Calculated elastic constant C13 and longitudinal speed of sound of crystals that contain hafnium

For 7 crystals that contain hafnium we calculated the elastic constant C13 and longitudinal speed of sound with SevenNet-l3i5 in SevenNet 0.13.0, and the results are in the table below.

```
crystal       structure  C13 (GPa)  longitudinal speed of sound (km/s)
BaSr2HfTi2O9      P-3m1         99                                 6.8
Sr2CaHf3O9       P4/mmm         76                                 6.4
Hf3TiC4            R-3m        137                                 6.6
Zr3Hf2O10          R-3m        197                                 6.9
Hf5SiN8            R-3m        143                                 5.5
HfNbCrN3           P3m1        166                                 5.2
HfTiTaN3           P3m1        228                                 5.8
```

Of all crystals in the table, HfTiTaN3 has the highest elastic constant C13 (228 GPa) and Sr2CaHf3O9 the lowest elastic constant C13 (76 GPa). In this table the elastic constant C13 and the longitudinal speed of sound do not seem to be related in any clear way. The mean elastic constant C13 is 179 GPa for the 3 crystals that contain nitrogen and 127 GPa for all other crystals in the table.